Here are 10 films with (010) faces with their electron affinity and band gap. The values come from r2SCAN calculations run in VASP. Structural relaxation was done separately, with PBEsol, before any of these values were calculated.

| crystal | crystal structure | film | electron affinity (eV) | band gap (eV) |
|---|---|---|---|---|
| Sr2ZnWO6(010) | P2_1/c | 5.6 Å | 1.94 | 3.5 |
| Ta2O5(010) | Cmmm | 6.5 Å | 3.49 | 2.4 |
| Al2GaInN4(010) | – | 12 Å, Ga at the surface | 4.02 | 1.7 |
| Sb4Te5Se(010) | C2/m | 4.2 Å | 3.60 | 1.4 |
| AlGa3As2P2(010) | Cm | 7.9 Å | 4.11 | 1.4 |
| Sc2GaN3(010) | Immm | 8.9 Å | 2.82 | 1.3 |
| Pb3TeSe2(010) | P2_1/m | 8.8 Å | 3.68 | 1.2 |
| SnS(010) | Pnma | 6.0 Å | 4.26 | 0.8 |
| Si2GeSnC2(010) | Cm | 6.9 Å | 4.56 | 0.4 |
| NbVO4(010) | Pmma | 3.9 Å | 4.33 | 0.2 |

Crystals with a larger electron affinity mostly have a smaller band gap, though not in every case. It doesn't hold for Al2GaInN4(010) and Sc2GaN3(010). With 4.02 eV against 2.82 eV, Al2GaInN4(010) has the larger electron affinity of the two, yet its band gap (1.7 eV) is larger than that of Sc2GaN3(010) (1.3 eV). AlGa3As2P2(010) also goes against the trend when compared with Pb3TeSe2(010). Its electron affinity is larger at 4.11 eV against 3.68 eV, while its band gap is larger at 1.4 eV against 1.2 eV.